The table below lists the Young's modulus and formation energy of 10 crystals of three elements, all calculated with PBE+D3(BJ) in CP2K 2026.2.

| crystal | Young's modulus (GPa) | formation energy (eV/atom) |
|---|---|---|
| Cd4TeSe3 (P-43m) | 35.34 | −0.49 |
| GeSn14C (F-43m) | 49.88 | 0.23 |
| AlInSe3 (P6_3/mmc) | 58.41 | −0.55 |
| GeSeS (P3m1) | 60.66 | −0.25 |
| InAlSb2 (I-42d) | 63.81 | −0.08 |
| BaAlGe (P-6m2) | 85.92 | −0.49 |
| AlInS3 (P6_3/mmc) | 86.68 | −0.88 |
| BaAlSi (P-6m2) | 97.89 | −0.39 |
| GeSn2C (P-4m2) | 101.18 | 0.70 |
| LiZnAs (half-Heusler) | 108.96 | −0.52 |

Comparing the formation energy with the Young's modulus gave no clear pattern for this set. The mean formation energy was 0.05 eV/atom among the 4 crystals that contain germanium and −0.48 eV/atom among the rest. Of the crystals in the table, GeSn2C had the highest formation energy (0.70 eV/atom) and AlInS3 the lowest formation energy (−0.88 eV/atom).